Calculated values of volume per atom, density and band gap are given below for 12 crystals of space group Pnma. All were obtained with optB88-vdW using SIESTA.

| crystal | volume per atom (Å³) | density (g/cm³) | band gap (eV) |
|---|---|---|---|
| PbICl | 30.4 | 6.7 | 2.638 |
| SnICl | 30.2 | 5.2 | 2.260 |
| GeICl | 29.3 | 4.4 | 2.443 |
| SnS | 25.9 | 4.8 | 0.969 |
| BaH2 | 18.5 | 4.2 | 2.992 |
| PdGe | 17.0 | 8.8 | 0.000 |
| ZrPtSi | 16.8 | 10.4 | 0.000 |
| ZrIrSi | 16.4 | 10.5 | 0.000 |
| IrGe | 16.3 | 13.5 | 0.000 |
| NbIrSi | 15.2 | 11.4 | 0.000 |
| NiSi | 12.5 | 5.8 | 0.000 |
| Ni3B | 9.5 | 8.2 | 0.000 |

The volume per atom ranges from 9.5 Å³ for Ni3B to 30.4 Å³ for PbICl. Where the volume per atom is larger, the band gap is, as a rule, larger too. This tendency is not followed by SnICl and BaH2. Although SnICl has the larger volume per atom (30.2 Å³ against 18.5 Å³), its band gap is smaller (2.260 eV against 2.992 eV).